Calculated maximum gap near the Fermi level and defect formation energy: lithium vacancies

Calculated maximum gap near the Fermi level and defect formation energy are given here for 15 lithium vacancies. The method is PBEsol, and the program is VASP.

| crystal | crystal structure | defect | max. gap near the Fermi level (eV) | defect formation energy (eV) |
|---|---|---|---|---|
| Li5BrCl4 | Immm | Li vacancy (site 3 of 3), cell of 29 atoms | 5.7 | 4.4 |
| LiH | rock salt | Li vacancy, cell of 53 atoms | 2.8 | 3.1 |
| NaLiY2Se4 | C2/m | Li vacancy, cell of 31 atoms | 1.6 | 3.1 |
| Li5TaO5 | C2/m | Li vacancy (site 1 of 3), cell of 32 atoms | 3.8 | 4.7 |
| Li2VAlO4 | Pmmn | Li vacancy, cell of 31 atoms | 2.3 | 1.4 |
| LiBO2 | P2_1/c | Li vacancy, cell of 31 atoms | 5.5 | 5.4 |
| LiH2N | I-4 | Li vacancy (14-fold site), cell of 31 atoms | 2.9 | 3.4 |
| NaLiTa2O6 | R3 | Li vacancy, cell of 39 atoms | 3.1 | 4.9 |
| LiCl | Immm | Li vacancy, −2% biaxial strain in the (110) plane, cell of 31 atoms | 6.4 | 4.8 |
| Li6SbAsO8 | P2 | Li vacancy (site 4 of 6), cell of 31 atoms | 3.0 | 4.9 |
| CaLiP | P-62m | Li vacancy, cell of 26 atoms | 1.3 | 2.2 |
| LiNbF6 | R-3 | Li vacancy, cell of 31 atoms | 5.3 | 8.0 |
| Li3VO4 | Pmn2_1 | Li vacancy (site 1 of 2), cell of 31 atoms | 3.8 | 5.5 |
| LiC | Immm | Li vacancy, −1.2% biaxial strain in the (001) plane, cell of 31 atoms | 3.2 | 4.3 |
| Li3CrO4 | Pmn2_1 | Li vacancy (site 2 of 2), cell of 31 atoms | 2.7 | 2.6 |

At 8.0 eV, the Li vacancy in LiNbF6 has the highest defect formation energy in the table. At the other end stands the Li vacancy in Li2VAlO4, with 1.4 eV. Where the maximum gap near the Fermi level is larger, the defect formation energy is usually higher too. Compare the Li vacancy in LiCl with the Li vacancy in Li3VO4. The maximum gap near the Fermi level of the Li vacancy in LiCl is larger: 6.4 eV against 3.8 eV. The defect formation energy of the Li vacancy in LiCl is lower: 4.8 eV against 5.5 eV.